## Worked example: minimum direct gap and effective hole mass for crystals that contain rubidium

This exercise uses calculated data for 6 crystals that contain rubidium. The table gives minimum direct gap and effective hole mass, obtained with PBE+D3(BJ) in SIESTA. The calculations do not produce the mean atomic mass. That value is fixed by the composition of each crystal.

| crystal | mean atomic mass (u) | minimum direct gap (eV) | hole mass (mₑ) |
|---|---|---|---|
| RbPbI2Br (Pmmm) | 125 | 2.249 | 0.4 |
| Rb2Mg2BiSb (P4mm) | 92 | 0.877 | 0.4 |
| RbLuAsI (R3m) | 116 | 2.100 | 0.8 |
| RbK5I6 (C2/m) | 87 | 4.054 | 1.0 |
| RbK5Br6 (C2/m) | 63 | 4.508 | 1.3 |
| RbBr (rock salt) | 83 | 4.432 | 1.4 |

Next we compare the effective hole mass with the minimum direct gap. Crystals with a larger effective hole mass mostly have a larger minimum direct gap as well. RbLuAsI and RbPbI2Br run against this tendency. Although RbLuAsI has the larger effective hole mass (0.8 mₑ, compared with 0.4 mₑ for RbPbI2Br), its minimum direct gap of 2.100 eV is smaller than the 2.249 eV of RbPbI2Br. A calculation like this cannot settle whether a crystal can be made. Several of the crystals here exist only on paper.